We calculated density and band gap for 16 crystals that contain selenium with PBE, using GPAW, and put the results in the table below.

\begin{tabular}{lrrr}
\hline
crystal & structure & density (g/cm³) & band gap (eV) \\
\hline
Pb4SeS3 & Pmmm & 7.51 & 0.4 \\
SnPb3Se4 & Cmmm & 7.47 & 0.0 \\
TaWSe8 & P422 & 7.20 & 0.0 \\
BaCd2SeC & P3m1 & 6.20 & 0.0 \\
TiSnAs2Se2 & Imm2 & 5.89 & 0.0 \\
CoCu2SnSe4 & C2 & 5.56 & 0.0 \\
AlGaIn2Se6 & R3 & 5.53 & 0.0 \\
MgHgSe2 & P3m1 & 5.51 & 0.3 \\
ZrCdSeC & P3m1 & 5.29 & 0.9 \\
Sc2SeC & R-3m & 4.60 & 0.0 \\
MgZn3TeSe2S & Pm & 4.48 & 0.6 \\
Cs4SnPbSe6 & Cm & 4.24 & 1.1 \\
K2Na3Ag3Se4 & Cm & 3.76 & 1.0 \\
Mg4Te3Se & Cm & 3.59 & 2.0 \\
RbK3Te4Se & Ima2 & 3.37 & 0.9 \\
KNa3Se2 & P-4m2 & 2.47 & 2.0 \\
\hline
\end{tabular}

Pb4SeS3 has the highest density here, 7.51 g/cm³. At the other end is KNa3Se2, with 2.47 g/cm³. Crystals with a higher density mostly have a smaller band gap.

It doesn't hold for Pb4SeS3 compared with CoCu2SnSe4. Its density is higher (7.51 g/cm³ against 5.56 g/cm³), yet its band gap, at 0.4 eV, is larger than that of CoCu2SnSe4, at 0.0 eV. Of the crystals listed, 3 contain potassium. Their density averages 3.20 g/cm³, against 5.62 g/cm³ for the remaining ones.

With PBE, calculated volumes tend to be slightly too large, and so the densities are slightly too low.